## Computed maximum atomic spin moment and gap between filled and empty levels for point defects in crystals that contain bismuth

Using PBE as implemented in Quantum ESPRESSO, we computed the maximum atomic spin moment and gap between filled and empty levels of 20 point defects in crystals that contain bismuth. The table below summarizes these values.

| crystal | crystal structure | defect | max. spin moment of an atom (μB) | gap between filled and empty levels (eV) |
|---|---|---|---|---|
| LiBiO3 | R-3c | 16.7% N | 0.755 | 0.42 |
| LiScBi2O7 | C2 | 14.3% N | 0.838 | 0.52 |
| Mn2BiSbO6 | R3 | Cr-doped, cell of 30 atoms | 3.386 | 0.00 |
| Al3BiO6 | R3 | Ge-doped, cell of 40 atoms | 0.192 | 0.30 |
| SnBiSbS4 | – | As-doped, sheet, cell of 28 atoms | 0.126 | 0.00 |
| BiSbSe3 | – | 25% Mn, sheet | 3.674 | 0.00 |
| MnBi2Te4 | – | Ge-doped, sheet, cell of 28 atoms | 4.295 | 0.78 |
| LiSn2BiO6 | R3 | Zn-doped, cell of 40 atoms | 0.054 | 0.00 |
| K2AgBi | Cmcm | 25% Ge | 0.193 | 0.12 |
| Mn3BiO8 | R-3m | F-doped, cell of 24 atoms | 2.391 | 0.00 |
| Bi2SeO2 | I4/mmm | Ti-doped, cell of 25 atoms | 0.458 | 0.00 |
| K6BiSbS8 | Cm | 16.7% Sr | 0.155 | 0.11 |
| GaBiO3 | R3c | 16.7% N | 0.416 | 0.10 |
| YAl2BiO6 | R32 | Ti-doped, cell of 40 atoms | 0.738 | 0.00 |
| BiSbO4 | C2/c | 16.7% Pb | 0.119 | 0.16 |
| V3Bi3N8 | Pm | V interstitial, cell of 29 atoms | 0.289 | 0.00 |
| Cs2BiSbO4 | C2 | 25% N | 0.317 | 0.06 |
| RbBiF6 | R-3 | F interstitial, +2% biaxial strain in the (0001) plane, cell of 25 atoms | 0.476 | 1.21 |
| Sc2AlBiO6 | R3 | Sc vacancy (site 1 of 2), cell of 39 atoms | 0.065 | 0.00 |
| FeBiSO2 | P4mm | Fe-on-Bi antisite, cell of 30 atoms | 3.588 | 0.32 |

The maximum atomic spin moment ranges from 0.054 μB for Zn-doped LiSn2BiO6 up to 4.295 μB for Ge-doped MnBi2Te4. The maximum atomic spin moment does not follow the gap between filled and empty levels in any evident way across this set.